Table of minimum direct gaps for crystals that contain tin

For 7 crystals that contain tin, we calculated the minimum direct gaps with PBEsol+D3 in SIESTA, and the results are listed in the table. The crystal structures were relaxed beforehand with a different method, PBE. Unlike the other columns, the mean atomic mass needs no calculation, since the formula alone fixes it.

```json
[
  {"crystal": "SnO2 (Pa-3)", "mean atomic mass (u)": 50.24, "minimum direct gap (eV)": 0.492},
  {"crystal": "GeSnO4 (I4_1/a)", "mean atomic mass (u)": 42.56, "minimum direct gap (eV)": 0.715},
  {"crystal": "ZnCdSn4O6 (Cm)", "mean atomic mass (u)": 62.39, "minimum direct gap (eV)": 1.371},
  {"crystal": "SrSnO3 (P4/mbm)", "mean atomic mass (u)": 50.87, "minimum direct gap (eV)": 1.653},
  {"crystal": "Mg2GeSnN4 (Pc)", "mean atomic mass (u)": 37.00, "minimum direct gap (eV)": 1.714},
  {"crystal": "Si3GeSn2N8 (C2)", "mean atomic mass (u)": 36.17, "minimum direct gap (eV)": 1.849},
  {"crystal": "Mg2SnO4 (Pbam)", "mean atomic mass (u)": 33.05, "minimum direct gap (eV)": 2.542}
]
```

- Of all the crystals listed, Mg2SnO4 has the largest minimum direct gap (2.542 eV) and SnO2 the smallest (0.492 eV).
- In most cases, going to a crystal with a higher mean atomic mass brings a smaller minimum direct gap.
- A counterexample is ZnCdSn4O6, which has a higher mean atomic mass than SnO2 (62.39 u against 50.24 u) and still a minimum direct gap that is larger (1.371 eV against 0.492 eV).
- Look also at SrSnO3 and GeSnO4. The mean atomic mass is higher for SrSnO3, with 50.87 u against 42.56 u for GeSnO4. The minimum direct gap of SrSnO3, however, is larger: 1.653 eV for SrSnO3 against 0.715 eV for GeSnO4.
- With 50.24 u and 50.87 u, SnO2 and SrSnO3 are almost equal in mean atomic mass, yet the minimum direct gap is 0.492 eV for SnO2 and 1.653 eV for SrSnO3.